The table below lists the density and minimum direct gap of 10 crystals that contain lead, all calculated with LDA in VASP.

| crystal | structure | density (g/cm³) | minimum direct gap (eV) |
|---|---|---|---|
| HgPbSe2 | P3m1 | 7.3 | 0.5 |
| ZnPbTe2 | P6_3mc | 6.7 | 0.8 |
| PbTe | P6_3/mmc | 6.9 | 0.9 |
| VAlPb2O6 | Amm2 | 8.7 | 1.1 |
| ZrTiPb2O6 | I4/m | 8.5 | 2.1 |
| VInPb2O6 | Amm2 | 8.2 | 2.4 |
| ZrSn2Pb3O9 | P4/mmm | 9.0 | 2.5 |
| MgWPb2O6 | Fm-3m | 9.8 | 2.6 |
| CsPbBr3 | Pnma | 5.6 | 2.7 |
| PbClF | P4/nmm | 7.6 | 3.2 |

Within this table, knowing the minimum direct gap doesn't help much in guessing the density. The minimum direct gap runs from 0.5 eV for HgPbSe2 up to 3.2 eV for PbClF.